Using PBE+D3(BJ) as implemented in SIESTA, the Young's modulus, band gap, bulk modulus and mean nearest-neighbour distance of 7 crystals that contain oxygen were calculated. The results are shown below.

```
crystal,Young's modulus (GPa),band gap (eV),bulk modulus (GPa),mean nearest-neighbour distance (Å)
Mg3HgO4 (Cmmm),193.0,0.84,145.16,2.151
Ba2InSbO6 (P4/mmm),190.3,0.00,119.07,2.223
InAgO2 (R-3m),67.3,0.19,110.79,2.127
Mg3CdO4 (Pm-3m),234.1,1.13,146.00,2.210
BaNaSrClO6 (F-43m),153.4,0.71,100.83,1.994
ZnSn3O4 (Pmm2),37.2,0.68,24.42,2.140
Mg3GeO4 (Cmmm),219.8,1.80,140.06,2.151
```

- Among these crystals, Ba2InSbO6 has the largest mean nearest-neighbour distance, at 2.223 Å, and BaNaSrClO6 the smallest, at 1.994 Å.
- As a rule, though with some exceptions, the crystals with the larger mean nearest-neighbour distances also have the higher bulk moduli.
- Ba2InSbO6 goes against this trend. Its mean nearest-neighbour distance is larger than that of Mg3HgO4, 2.223 Å against 2.151 Å. Yet its bulk modulus is lower, 119.07 GPa against 145.16 GPa.